# Crystals of space group P2_13 compared by lattice parameter a and Poisson's ratio

For 7 crystals of space group P2_13 we calculated the lattice parameter a and Poisson's ratio with r2SCAN, running the unnamed code, and the results are summarised below.

```
crystal  a (Å)  Poisson's ratio
CoSi      4.38           0.2714
RuSi      4.70           0.2819
OsPb      5.34           0.3601
HfSO      5.68           0.3124
ZrSO      5.72           0.3199
SnSO      5.73           0.4120
ZrTeO     6.08           0.3353
```

Crystals with a larger lattice parameter a tend to have a higher Poisson's ratio as well. Compare ZrSO and OsPb: 5.72 Å against 5.34 Å for the lattice parameter a, but 0.3199 against 0.3601 for the Poisson's ratio, so the Poisson's ratio of ZrSO is lower despite its larger lattice parameter a.